Computed maximum gap near the Fermi level and maximum atomic spin moment for a set of point defects in crystals that contain silicon

For 6 point defects in crystals that contain silicon, the maximum gap near the Fermi level and maximum atomic spin moment were calculated with PBEsol in ABINIT. The values are given below. The calculations used structures previously relaxed with PBE.

| crystal | crystal structure | defect | max. gap near the Fermi level (eV) | max. spin moment of an atom (μB) |
|---|---|---|---|---|
| MgSiN2 | R3m | O-doped, cell of 28 atoms | 0.2 | 0.204 |
| HfSi3O8 | P2/m | 12.5% N | 0.8 | 0.365 |
| SiC | zinc blende | C vacancy, cell of 53 atoms | 1.3 | 0.000 |
| MgSiO3 | C2/m | Ag-doped, cell of 30 atoms | 2.4 | 0.400 |
| Si2GeO6 | C2 | 16.7% N | 2.9 | 0.726 |
| SiO2 | I4_1/amd | 25% N | 4.2 | 0.394 |

Maximum gap near the Fermi level: maximum for SiO2 with 25% N (4.2 eV), minimum for O-doped MgSiN2 (0.2 eV). As a rule, the maximum gap near the Fermi level rises with the maximum atomic spin moment in this table. Against the tendency, the maximum gap near the Fermi level of O-doped MgSiN2 is smaller than that of the C vacancy in SiC (0.2 eV against 1.3 eV), although O-doped MgSiN2 has the larger maximum atomic spin moment (0.204 μB against 0.000 μB).